The following table reports calculated maximum atomic spin moment and maximum gap near the Fermi level for 6 point defects in crystals that contain oxygen, obtained with HSE06+D4 in the unnamed plane-wave code. The crystal structures used in these calculations had been relaxed beforehand with PBE.

| crystal | crystal structure | defect | max. spin moment of an atom (μB) | max. gap near the Fermi level (eV) |
|---|---|---|---|---|
| Zn3CdO4 | Cm | Cd vacancy (site 2 of 2), cell of 31 atoms | 0.601 | 1.216 |
| Na6CuAuO4 | Cmmm | Cu vacancy, cell of 47 atoms | 0.488 | 1.769 |
| GaInO3 | C2/m | Zn-doped, cell of 30 atoms | 0.316 | 2.185 |
| La2O3 | P-3m1 | 11.1% P | 0.517 | 2.805 |
| Mg3Zn2O5 | R-3m | Mg vacancy (site 2 of 2), cell of 39 atoms | 0.322 | 3.474 |
| Mg2SiO4 | spinel | Mg vacancy, cell of 55 atoms | 0.223 | 5.469 |

Among the crystals considered, the Cd vacancy in Zn3CdO4 has the largest maximum atomic spin moment (0.601 μB), whereas the Mg vacancy in Mg2SiO4 has the smallest maximum atomic spin moment (0.223 μB). A larger maximum gap near the Fermi level is, for most of the crystals, accompanied by a smaller maximum atomic spin moment. Comparing La2O3 with 11.1% P and the Cu vacancy in Na6CuAuO4 shows a deviation from this behaviour, since La2O3 with 11.1% P combines a larger maximum gap near the Fermi level (2.805 eV against 1.769 eV) with a maximum atomic spin moment that is larger (0.517 μB against 0.488 μB).